Table of band gaps for crystals that contain gallium

B3LYP calculations in VASP gave the band gaps listed here for 7 crystals that contain gallium. The geometries used here were relaxed with HSE06 beforehand. Mean atomic mass is fixed by the formula and is not a result of the calculations.

| crystal | band gap (eV) | mean atomic mass (u) |
|---|---|---|
| GaSb (wurtzite) | 0.908 | 95.7 |
| Ga8Sb7P (P3m1) | 0.761 | 90.1 |
| Ga2SbP (Pmc2_1) | 1.228 | 73.0 |
| Al8Ga2Sb5AsP4 (C2) | 1.898 | 58.1 |
| Al4GaSb2AsP2 (C2) | 1.935 | 55.8 |
| GaP (wurtzite) | 2.587 | 50.3 |
| GaCuO2 (R-3m) | 2.850 | 41.3 |

On the whole, the mean atomic mass is lower where the band gap is larger. Not all crystals follow this. GaSb has a larger band gap than Ga8Sb7P (0.908 eV against 0.761 eV) but a higher mean atomic mass (95.7 u against 90.1 u). Of all entries, GaCuO2 has the largest band gap (2.850 eV) and Ga8Sb7P the smallest band gap (0.761 eV).